Table: density and mean nearest-neighbour distance of crystals of space group C2 that contain nitrogen

Listed below are the density and mean nearest-neighbour distance of 11 crystals of space group C2 that contain nitrogen, as calculated with PET-OMat-S in UPET. Unlike the other columns, the mean atomic mass is simply worked out from the formula.

| crystal | density (g/cm³) | mean atomic mass (u) | mean nearest-neighbour distance (Å) |
|---|---|---|---|
| YSc2B3N6 | 3.1 | 25 | 1.548 |
| YSc2Al3N6 | 4.5 | 29 | 2.089 |
| Ti5NbC2N2 | 5.4 | 38 | 2.105 |
| ZrHfTi4N6 | 7.2 | 45 | 2.143 |
| YSc2Ga3N6 | 5.8 | 39 | 2.150 |
| ZrTiN2 | 6.3 | 42 | 2.165 |
| HfTiN2 | 9.8 | 64 | 2.174 |
| NbW2CN2 | 13.0 | 83 | 2.208 |
| Zr2HfCN2 | 9.0 | 67 | 2.284 |
| YSc2In3N6 | 6.5 | 51 | 2.296 |
| In4Ag3AuI4N4 | 6.4 | 96 | 2.336 |

The largest mean nearest-neighbour distance in the table belongs to In4Ag3AuI4N4, with 2.336 Å, and the smallest to YSc2B3N6, with 1.548 Å. On the whole, a higher mean atomic mass tends to come with a larger mean nearest-neighbour distance. NbW2CN2 and YSc2In3N6 go against this tendency. With a mean atomic mass of 83 u, NbW2CN2 is above YSc2In3N6 (51 u), while the mean nearest-neighbour distance of NbW2CN2, 2.208 Å, is smaller than that of YSc2In3N6, 2.296 Å.

A calculation of this kind doesn't tell us whether a crystal can be made. Some of the crystals listed here exist only on paper.